**Point defects in crystals that contain oxygen: maximum gap near the Fermi level and maximum atomic spin moment**

The maximum gap near the Fermi level and maximum atomic spin moment listed here for 16 point defects in crystals that contain oxygen are calculated values. We obtained them with optB88-vdW in SIESTA. The crystal structures were relaxed beforehand with a different method, r2SCAN.

| crystal | crystal structure | defect | max. gap near the Fermi level (eV) | max. spin moment of an atom (μB) |
|---|---|---|---|---|
| ZnAl2O4 | spinel | Se-doped, cell of 56 atoms | 2.751 | 0.477 |
| BPO4 | I-4 | Cd-doped, cell of 30 atoms | 5.116 | 0.094 |
| HfO2 | Pca2_1 | Hf vacancy, cell of 23 atoms | 3.829 | 0.852 |
| Na2MoO4 | spinel | Ta-doped, cell of 28 atoms | 4.125 | 0.210 |
| La2Si2O7 | P2_1/m | Cl-doped, cell of 44 atoms | 4.305 | 0.280 |
| BiFeO3 | R3c | Bi-on-Fe antisite, cell of 30 atoms | 0.291 | 3.685 |
| La2O3 | P-3m1 | 5.56% Si | 1.031 | 1.227 |
| Ca2VO3 | C2/m | O vacancy (next to 3 Ca and 3 V), cell of 47 atoms | 0.790 | 2.428 |
| ZrTiPb2O6 | Pmm2 | 8.33% F | 2.322 | 0.696 |
| Ba2LaRuO6 | R-3 | F-doped, cell of 30 atoms | 1.052 | 1.780 |
| K3TaO8 | I-42m | Hf-doped, cell of 48 atoms | 3.107 | 0.117 |
| BiVO4 | I4_1/a | W-doped, cell of 24 atoms | 2.131 | 0.345 |
| YAlO3 | Pnma | Sn-doped, cell of 40 atoms | 3.803 | 0.331 |
| ZnO | wurtzite | Ag-doped, cell of 36 atoms | 0.681 | 0.272 |
| Si3GeO8 | C2 | Ga-doped, cell of 48 atoms | 4.736 | 0.192 |
| V2O5 | Pmmn | Ru-doped, cell of 28 atoms | 0.780 | 0.498 |

The Bi-on-Fe antisite in BiFeO3 has the largest maximum atomic spin moment in the table, at 3.685 μB. The smallest maximum atomic spin moment belongs to Cd-doped BPO4, at 0.094 μB. Across the table, a larger maximum atomic spin moment tends to go with a smaller maximum gap near the Fermi level. The Hf vacancy in HfO2 and Ag-doped ZnO go against this tendency. The Hf vacancy in HfO2 has the larger maximum atomic spin moment of the two (0.852 μB against 0.272 μB), yet its maximum gap near the Fermi level (3.829 eV) is larger than that of Ag-doped ZnO (0.681 eV).